Crystals that contain nitrogen: static permittivity and band gap

The table lists static permittivity and band gap for 20 crystals that contain nitrogen. All values were obtained from PBEsol calculations in VASP. Compared with measurements, PBEsol usually gives band gaps that are too small.

| crystal | static relative permittivity | band gap (eV) |
|---|---|---|
| ZnCN2 (I-42d) | 6.82 | 3.473 |
| AlNO4 (P3_121) | 7.90 | 5.514 |
| LiCNO (R3m) | 7.90 | 4.653 |
| NaSi2N3 (Cmc2_1) | 8.49 | 4.221 |
| AlGa2N3 (Imm2) | 9.68 | 2.438 |
| B3PN2 (I-4m2) | 9.81 | 1.111 |
| MgHfN2 (I-42d) | 9.89 | 2.427 |
| Zn2GaPN4 (I-4) | 10.30 | 2.452 |
| CaCd2C3N6 (C2/m) | 10.71 | 2.628 |
| ScGa2N3 (P3m1) | 11.79 | 2.019 |
| Sc3AlN4 (P-43m) | 12.05 | 2.455 |
| Si5GeN8 (R-3m) | 13.26 | 2.334 |
| Sr2BrN (R-3m) | 15.05 | 1.835 |
| TiCdN2 (I-42d) | 15.69 | 1.774 |
| Al5C3N (P6_3/mmc) | 18.70 | 1.360 |
| ScAl5N6 (C2/m) | 23.63 | 2.513 |
| Sc2Al3InN6 (P-3m1) | 29.65 | 1.123 |
| Hf2AgN3 (R-3m) | 33.26 | 1.634 |
| ScAl2N3 (Immm) | 34.90 | 1.260 |
| Sc2AlGaN4 (Cm) | 52.07 | 0.906 |

Across the set, static permittivity spans 6.82 (ZnCN2) to 52.07 (Sc2AlGaN4). The data show a tendency for band gap to be smaller where static permittivity is higher. An exception is ScAl5N6, whose static permittivity of 23.63 exceeds that of B3PN2 (9.81), yet whose band gap (2.513 eV) is larger than that of B3PN2 (1.111 eV). Among the 6 crystals that contain scandium, the mean static permittivity is 27.35. For all others it is 12.68.